# A computational survey of net spin moment per atom, density of states near the Fermi level and energy above the bulk in sheets that contain bromine

The following table summarizes calculated net spin moment per atom, density of states near the Fermi level and energy above the bulk for 9 sheets that contain bromine. The calculations employed PBE+D3(BJ) as implemented in VASP 6.6.1.

```
crystal            form  net moment per atom (μB)  DOS within 0.2 eV of the Fermi level (states/eV per atom)  energy above the bulk (J/m²)
VBrClO     single layer                     0.250                                                       0.34                         0.267
MgCuBr3Cl      2 layers                     0.154                                                       0.39                         0.231
Fe2PBr     single layer                     1.246                                                       0.62                         0.539
NbVAs2Br2  single layer                     0.179                                                       0.70                         0.566
TiBr3          2 layers                     0.250                                                       0.73                         0.264
Ti2Br3Cl3  single layer                     0.250                                                       0.75                         0.244
VBrO           2 layers                     0.667                                                       0.77                         0.290
VAsBr          2 layers                     0.194                                                       0.81                         0.692
VPBr           4 layers                     0.138                                                       0.86                         0.712
```

A comparison of the net spin moment per atom with the density of states near the Fermi level yields no discernible pattern across this set. Among the crystals considered, Fe2PBr has the largest net spin moment per atom (1.246 μB), while VPBr has the smallest (0.138 μB).